# Band gap and surface energy of films with (11-20) faces

The table holds calculated band gap and surface energy. It covers 8 films with (11-20) faces. The calculations used LDA in VASP.

<table>
<tr><th>crystal</th><th>crystal structure</th><th>film</th><th>band gap (eV)</th><th>surface energy (J/m²)</th></tr>
<tr><td>TiS(11-20)</td><td>WC type</td><td>8.0 Å</td><td>0.00</td><td>2.14</td></tr>
<tr><td>ScInO3(11-20)</td><td>R-3</td><td>10.7 Å</td><td>2.36</td><td>1.65</td></tr>
<tr><td>Al6NiRu(11-20)</td><td>P-6m2</td><td>8.4 Å</td><td>0.00</td><td>1.40</td></tr>
<tr><td>NaNbSeS(11-20)</td><td>P-6m2</td><td>5.1 Å</td><td>0.00</td><td>1.27</td></tr>
<tr><td>LiZnSb(11-20)</td><td>P6_3mc</td><td>6.5 Å</td><td>0.26</td><td>0.62</td></tr>
<tr><td>Zn2TeSe(11-20)</td><td>P3m1</td><td>8.2 Å</td><td>1.93</td><td>0.37</td></tr>
<tr><td>ZnTe(11-20)</td><td>wurtzite</td><td>4.2 Å</td><td>2.64</td><td>0.35</td></tr>
<tr><td>TiClF(11-20)</td><td>P6_3/mmc</td><td>6.1 Å</td><td>0.00</td><td>−0.18</td></tr>
</table>

The surface energy is highest for TiS(11-20), 2.14 J/m², and lowest for TiClF(11-20), −0.18 J/m². In this table the band gap and the surface energy show no clear relation. Crystals that contain zinc: 3 entries, mean surface energy 0.45 J/m². All others: mean surface energy 1.26 J/m².